Below are the elastic constant C11, volume per atom and longitudinal speed of sound of 6 crystals of two elements. Each value comes from a PBEsol calculation carried out in CP2K.

```
crystal         C11 (GPa)  volume per atom (Å³)  longitudinal speed of sound (km/s)
SiC3 (P-4m2)          651                   8.0                                13.9
HfB2 (P6/mmm)         625                   9.8                                 7.3
RuO2 (Pa-3)           502                   9.4                                 8.2
GaN (wurtzite)        337                  11.5                                 7.4
CdS (wurtzite)         85                  25.1                                 4.2
KN3 (R-3m)             21                  20.2                                 3.8
```

The elastic constant C11 and the volume per atom largely run against each other: a higher elastic constant C11 usually comes with a smaller volume per atom. HfB2 and RuO2 provide a counterexample. The elastic constant C11 of HfB2 is higher (625 GPa against 502 GPa), but the volume per atom of HfB2 is larger (9.8 Å³ against 9.4 Å³). Among these crystals, SiC3 has the smallest volume per atom, 8.0 Å³, and CdS the largest, 25.1 Å³.